## Crystals of space group P4_2/nmc that contain oxygen and their calculated lattice parameter c and minimum direct gap

This table holds calculated values of the lattice parameter c and minimum direct gap for 6 crystals of space group P4_2/nmc that contain oxygen, obtained with PBEsol in CP2K 2026.2.

```
crystal  c (Å)  minimum direct gap (eV)
CsClO4   7.825                     5.16
RbClO4   7.412                     5.04
KClO4    7.060                     4.98
NaClO4   6.284                     4.58
LiClO4   5.215                     4.86
TiO2     5.133                     2.43
```

The lattice parameter c ranges from 5.133 Å for TiO2 to 7.825 Å for CsClO4. On the whole, the lattice parameter c rises with the minimum direct gap, with some exceptions. Compared with NaClO4, LiClO4 has a larger minimum direct gap, 4.86 eV against 4.58 eV, but a lattice parameter c that is smaller, 5.215 Å against 6.284 Å.